Table lists 12 crystals of space group C2/m that contain sulfur with band gaps, calculated with HSE06@PBE in GPAW 26.7.0. Input structures: relaxed with r2SCAN. Mean atomic mass is not a calculated result. It follows from the formula.

| crystal | mean atomic mass (u) | band gap (eV) |
|---|---|---|
| Mg5ZnS6 | 32 | 2.9 |
| Sr2SO5 | 36 | 4.7 |
| AlGaS3 | 39 | 2.6 |
| Mg3CdS4 | 39 | 2.8 |
| Mg3Zn2Cd3S8 | 50 | 1.7 |
| ZrHfSn2S8 | 64 | 1.2 |
| Pb2SO5 | 66 | 4.3 |
| NaAu3S2 | 113 | 1.8 |
| Pb7SeS6 | 123 | 0.8 |
| Pb5SeS4 | 124 | 0.8 |
| TlAu3S2 | 143 | 1.4 |
| Pb4Te2SeS | 149 | 0.9 |

Crystals with a larger band gap mostly have a lower mean atomic mass. Pb2SO5 and AlGaS3 go against the trend. Band gap: 4.3 eV and 2.6 eV. Mean atomic mass: 66 u and 39 u, so the mean atomic mass of Pb2SO5 is higher.